### A worked example: band gap, electron affinity and ionisation energy in films that contain arsenic

Each row of the table is one of 10 films that contain arsenic, and the columns give the band gap, electron affinity and ionisation energy. These values were obtained by calculation with LDA in VASP 6.6.1. The structures used here were relaxed beforehand with PBEsol, another method.

```
crystal           crystal structure    film  band gap (eV)  electron affinity (eV)  ionisation energy (eV)
Ga3AsP2(100)                  I-4m2   5.8 Å          0.148                     5.2                   5.372
LiAsSe2(110)                   C2/m   5.4 Å          0.390                     5.0                   5.363
AsP(11-20)                      R3m   5.4 Å          0.252                     4.9                   5.168
Al4SbAs2P(010)                   Cm   8.1 Å          0.971                     4.5                   5.483
AlIn2As3(010)                  Imm2  18.9 Å          0.656                     4.5                   5.152
AlInSbAs(11-20)                 R3m   8.6 Å          0.852                     4.3                   5.127
AlGaInAs3(11-20)               P3m1   8.2 Å          1.020                     4.3                   5.283
AlIn4As2P3(010)                  Cm   8.3 Å          1.173                     4.2                   5.403
AlGaSbAs(11-20)                P3m1   8.4 Å          1.105                     4.2                   5.265
Al5As4P(100)                   Imm2   4.0 Å          1.927                     4.0                   5.891
```

The largest band gap belongs to Al5As4P(100) (1.927 eV), the smallest to Ga3AsP2(100) (0.148 eV). As a rough rule, crystals with a larger electron affinity tend to have a smaller band gap. The trend breaks for LiAsSe2(110) and AsP(11-20): LiAsSe2(110) has a larger electron affinity (5.0 eV, against 4.9 eV for AsP(11-20)), but the band gap of LiAsSe2(110) is larger, at 0.390 eV against 0.252 eV. Averaged over the 7 crystals that contain aluminium, the band gap is 1.101 eV, compared with 0.263 eV for the remaining crystals.